## Exercise: density and mean nearest-neighbour distance for crystals that contain silicon

We look at 19 crystals that contain silicon. The table gives their density and mean nearest-neighbour distance. The values were calculated in GPAW with WC. Note the mean atomic mass column. It is taken from the formula, not from the calculations.

| crystal | density (g/cm³) | mean atomic mass (u) | mean nearest-neighbour distance (Å) |
|---|---|---|---|
| TiSiO4 (F-43m) | 1.87 | 23.32 | 1.661 |
| MgSi2 (R-3m) | 2.33 | 26.82 | 2.537 |
| SiS2 (rutile) | 2.96 | 30.74 | 2.239 |
| Si2GeO6 (C2) | 3.16 | 24.98 | 1.648 |
| SrSi2 (P4_132) | 3.47 | 47.93 | 2.668 |
| Si5Ge3 (Amm2) | 3.53 | 44.79 | 2.376 |
| BaSi2 (P4_132) | 4.29 | 64.50 | 2.745 |
| ZrSi5N8 (F-43m) | 4.42 | 24.55 | 1.864 |
| SiSe2 (rutile) | 4.90 | 62.01 | 2.418 |
| Si2GeN4 (Imma) | 4.92 | 26.40 | 1.831 |
| CrSi2 (P6_422) | 5.12 | 36.06 | 2.460 |
| TiMoSi2 (P-6m2) | 5.67 | 50.00 | 2.572 |
| VNiSi (half-Heusler) | 5.69 | 45.91 | 2.354 |
| NbNiSi (half-Heusler) | 6.72 | 59.89 | 2.434 |
| Ni2SiGe (P2_1/m) | 7.20 | 54.53 | 2.295 |
| MnFe2Si (Heusler) | 7.58 | 48.68 | 2.402 |
| TaWSi2Ge2 (Cmmm) | 10.64 | 94.37 | 2.671 |
| TaPtSi (half-Heusler) | 12.67 | 134.71 | 2.581 |
| IrSi (P2_13) | 13.75 | 110.15 | 2.471 |

- Of all the crystals, BaSi2 has the largest mean nearest-neighbour distance. It is 2.745 Å. At the other end stands Si2GeO6, with 1.648 Å.
- Crystals with a higher mean atomic mass mostly have a larger mean nearest-neighbour distance as well.
- Ni2SiGe has a higher mean atomic mass than MgSi2 (54.53 u against 26.82 u). Yet its mean nearest-neighbour distance is smaller: 2.295 Å against 2.537 Å.
- The tendency fails for SiSe2 and SrSi2 too. For SiSe2, the mean atomic mass is 62.01 u. For SrSi2, it is 47.93 u. So SiSe2 has the higher mean atomic mass. But the mean nearest-neighbour distance of SiSe2 is 2.418 Å, and that of SrSi2 is 2.668 Å. The mean nearest-neighbour distance of SiSe2 is therefore smaller.
- MgSi2 and Si2GeN4 have nearly the same mean atomic mass, 26.82 u and 26.40 u. Their mean nearest-neighbour distance differs clearly: 2.537 Å against 1.831 Å.